Crystals that contain cadmium: calculated band gap and effective hole mass

The table below lists the band gap and effective hole mass of 6 crystals that contain cadmium, calculated with PBEsol in VASP 6.6.1.

```
crystal     structure  band gap (eV)  hole mass (mₑ)
MgCdB4H16        Cmm2          4.404             1.8
CdPbTeSO6          Pm          2.173             1.2
Mg2Cd2SeS3         Cm          1.764             0.6
MnIn2CdCl6         R3          1.745             1.5
In2CdSe2S2         C2          1.075             0.3
Cd5Te4Se         Imm2          0.493             0.1
```

At the top of the effective hole mass range sits MgCdB4H16 with 1.8 mₑ. At the bottom is Cd5Te4Se with 0.1 mₑ. Where band gap is larger, effective hole mass is usually larger too. Compare CdPbTeSO6 with MnIn2CdCl6. The band gap of CdPbTeSO6 is larger (2.173 eV against 1.745 eV), yet its effective hole mass (1.2 mₑ) is smaller than that of MnIn2CdCl6 (1.5 mₑ). Mg2Cd2SeS3 and MnIn2CdCl6 have nearly the same band gap (1.764 eV and 1.745 eV) but clearly different effective hole masses (0.6 mₑ and 1.5 mₑ). For the 3 entries that contain selenium, the mean effective hole mass comes to 0.3 mₑ. For the rest it is 1.5 mₑ.